Computed density of states near the Fermi level and Fermi velocity of crystals of three elements

Listed here are 9 crystals of three elements together with their density of states near the Fermi level and Fermi velocity. The calculations used SCAN as implemented in VASP 6.6.1. The structures used here had earlier been relaxed with r2SCAN.

| crystal | DOS within 0.2 eV of the Fermi level (states/eV per atom) | mean Fermi velocity (×10⁵ m/s) |
|---|---|---|
| CoNiSe2 (R-3m) | 0.595 | 2.3 |
| ZrVC2 (R3m) | 0.542 | 2.9 |
| Ti2AlCu (Pmmm) | 0.827 | 3.6 |
| TaW2C (R-3m) | 0.570 | 4.1 |
| Cd2TeSe (R-3m) | 0.273 | 4.2 |
| CuPtW2 (Pmm2) | 0.467 | 4.3 |
| InBSb2 (P3m1) | 0.225 | 4.6 |
| AgPtW2 (Pmm2) | 0.449 | 4.7 |
| BSbN2 (R3m) | 0.221 | 5.2 |

As a rule, the entries with a higher Fermi velocity are those with a lower density of states near the Fermi level. Ti2AlCu and CoNiSe2 go against this: Ti2AlCu has the higher Fermi velocity of the two (3.6 ×10⁵ m/s against 2.3 ×10⁵ m/s), yet its density of states near the Fermi level is higher, 0.827 states/eV per atom against 0.595 states/eV per atom.